Elastic constant C13 and Young's modulus of crystals that contain platinum

Calculated values of elastic constant C13 and Young's modulus for 14 crystals that contain platinum are collected in the table. The calculations used MACE-MPA-0 in MACE 0.3.16.

```
crystal                 C13 (GPa)  Young's modulus (GPa)
RbPt2S3 (R-3m)                 18                  33.79
Sr4AuPt3As4 (P6_3/mmc)         33                  87.67
MgScPtSi (P6_3mc)              62                 138.13
CoNiCu3Pt (P3m1)               95                 169.71
FeNi2Pt (P3m1)                119                 193.22
Fe6Pd5Pt (P4/mmm)             138                 197.82
CoPtSi4 (P4/mmm)              142                  89.32
MnCo2Ni2Pt3 (P4mm)            155                 226.21
HfCo2Pt2 (I4/mmm)             160                  99.12
Co6NiPtSi8 (R3)               162                 250.94
MnCoNi3Pt3 (P4mm)             166                 235.58
NbPt2 (I4/mmm)                167                 132.73
FeCoNi9Pt (P4mm)              173                 260.19
NiPtRu6 (P-6m2)               196                 407.95
```

With 196 GPa, NiPtRu6 has the highest elastic constant C13 in the table, while RbPt2S3 has the lowest, 18 GPa. A tendency is clear: where the Young's modulus is higher, the elastic constant C13 is mostly higher too. Against the trend, the elastic constant C13 of FeNi2Pt (119 GPa) is lower than that of HfCo2Pt2 (160 GPa), even though the Young's modulus of FeNi2Pt is higher, 193.22 GPa against 99.12 GPa. Fe6Pd5Pt and NbPt2 also go against the tendency. The Young's modulus of Fe6Pd5Pt is higher, 197.82 GPa compared with 132.73 GPa, but the elastic constant C13 of Fe6Pd5Pt is lower, 138 GPa compared with 167 GPa. With a Young's modulus of 87.67 GPa and 89.32 GPa, Sr4AuPt3As4 and CoPtSi4 are close, but their elastic constant C13 differs clearly, 33 GPa against 142 GPa.